Crystals that contain oxygen and their computed elastic constant C13 and band gap

The table below lists elastic constant C13 and band gap for 11 crystals that contain oxygen, all calculated with PBEsol in the unnamed code.

```
crystal       structure  C13 (GPa)  band gap (eV)
SiO2             P3_221          8            5.7
MoO3             P6/mmm         34            0.0
TiWO4             I-4m2         46            0.0
ZrO2           P4_2/nmc         65            4.0
Ba5Ta2Nb2O15      P-3m1         74            3.2
CdPbO3              R-3         86            0.0
Ba2AlSbO6        P4/mmm         95            0.4
La2MgSiO6           R-3        100            4.0
MgNiO3              R-3        113            1.1
HfCdO3              R3c        130            2.5
NiO            P4_2/mmc        178            0.0
```

The highest elastic constant C13 in the table belongs to NiO (178 GPa), the lowest to SiO2 (8 GPa). Sorting the table by band gap does not bring the elastic constant C13 into any clear order. The band gaps here come from PBEsol, which usually gives smaller values than measured. Whether all of these crystals can be made is not something these calculations show. A few of them exist only on paper.